**Results for crystals that contain magnesium: Young's modulus and transverse speed of sound**

For 10 crystals that contain magnesium, I calculated the Young's modulus and transverse speed of sound with LDA, using CP2K 2026.2. The values are collected below.

```
crystal	Young's modulus (GPa)	transverse speed of sound (km/s)
MgB2 (P6/mmm)	295	6.800
Mg2TiSiO6 (R3)	272	5.224
Ca3MgO4 (P4/mmm)	221	5.110
Mg2Si (antifluorite)	115	4.913
MgTiO3 (R-3)	242	4.861
MgGeN2 (P3m1)	199	4.204
CaMgSi (half-Heusler)	80	3.967
MgSnO3 (R-3)	217	3.862
Mg3Se2S (Imm2)	47	2.437
La3Mg (Cu3Au type)	49	1.840
```

At the upper end of the Young's modulus values is MgB2 with 295 GPa. At the lower end is Mg3Se2S with 47 GPa. As a rule, though not without exceptions, a higher transverse speed of sound goes together with a higher Young's modulus in this table. This does not hold for Mg2Si and MgSnO3. Although the transverse speed of sound of Mg2Si is higher (4.913 km/s compared with 3.862 km/s), its Young's modulus is lower (115 GPa compared with 217 GPa).